# Mean nearest-neighbour distance and density across a set of crystals of three elements

In the following table, 10 crystals of three elements are compared by their mean nearest-neighbour distance and density. These values come from calculations with MACE-MPA-0 in MACE 0.3.16.

```
crystal    structure  mean nearest-neighbour distance (Å)  density (g/cm³)
Ta3CN2      P6_3/mmc                                2.228           14.711
Fe2Co3Au3       Pmmm                                2.618           13.019
TaNb3C4         Cmmm                                2.241            9.269
ZrTiGe          Cmcm                                2.681            6.394
Zr3SiO8         Pmmm                                2.070            5.645
Nb2ZnSe6    P4_2/mnm                                2.566            5.620
Ge6TeSe5        C2/m                                2.714            5.568
Si2Sb2O       I4/mmm                                2.064            3.834
Na2NiO2       Cmc2_1                                2.100            3.559
LiScS2          R-3m                                2.602            2.685
```

The highest density is found for Ta3CN2 and the lowest for LiScS2, with values of 14.711 g/cm³ and 2.685 g/cm³. The density and the mean nearest-neighbour distance do not seem to be related in any clear way for these crystals. The mean density is 4.346 g/cm³ for the 3 crystals that contain oxygen and 8.181 g/cm³ for the others. Zr3SiO8 and Nb2ZnSe6 have nearly the same density (5.645 g/cm³ and 5.620 g/cm³), but their mean nearest-neighbour distance is clearly different, 2.070 Å for Zr3SiO8 and 2.566 Å for Nb2ZnSe6.